## Calculated formation energy and mean nearest-neighbour distance of crystals that contain germanium

We report the formation energy and mean nearest-neighbour distance of 7 crystals that contain germanium, calculated at the optB86b-vdW level with VASP. Values of the mean atomic mass are derived from the formula rather than from the calculations.

| crystal | structure | formation energy (eV/atom) | mean nearest-neighbour distance (Å) | mean atomic mass (u) |
|---|---|---|---|---|
| VGe2Pb | P4/mmm | 0.49 | 2.6246 | 101 |
| TaGe | rock salt | 0.12 | 2.6239 | 127 |
| Ge2N2O | Cmc2_1 | −0.66 | 1.8002 | 38 |
| MgGeAs2 | I-42d | −0.26 | 2.5091 | 62 |
| MnNi4Ge3 | Im-3m | −0.14 | 2.5188 | 63 |
| Si5Ge2SnC4 | P3m1 | 0.36 | 2.0372 | 38 |
| Hf2SiGeO8 | Cmm2 | −2.95 | 1.8838 | 49 |

- The mean nearest-neighbour distance is largest for VGe2Pb, at 2.6246 Å, and smallest for Ge2N2O, at 1.8002 Å.
- A higher mean atomic mass is, for the most part, accompanied by a larger mean nearest-neighbour distance.
- Comparing TaGe with VGe2Pb illustrates a departure from the trend. With a mean atomic mass of 127 u against 101 u, TaGe might be expected to follow the pattern, yet its mean nearest-neighbour distance of 2.6239 Å is smaller than the 2.6246 Å found for VGe2Pb.